The following table contains calculated values: the mean nearest-neighbour distances of 7 crystals of two elements, obtained with GFN1-xTB in tblite. The mean atomic mass is not a result of the calculations. It follows directly from the chemical formula.

```
crystal          mean nearest-neighbour distance (Å)  mean atomic mass (u)
Ge3Sn (C2/m)                                   2.510                    84
BeSe (P4_2/mnm)                                2.206                    44
SiGe (P1)                                      2.455                    50
AgCl (wurtzite)                                2.616                    72
IrRu6 (P-3m1)                                  2.683                   114
ZrSe2 (P2_1/c)                                 2.662                    83
Si4Sn (R3m)                                    2.433                    46
```

On the whole, the crystals with the higher mean atomic mass are also those with the larger mean nearest-neighbour distance. An exception is Ge3Sn. Its mean atomic mass of 84 u exceeds the 72 u of AgCl, but its mean nearest-neighbour distance, 2.510 Å, is smaller than that of AgCl, 2.616 Å. IrRu6 shows the largest mean nearest-neighbour distance in the table (2.683 Å), while the smallest belongs to BeSe (2.206 Å).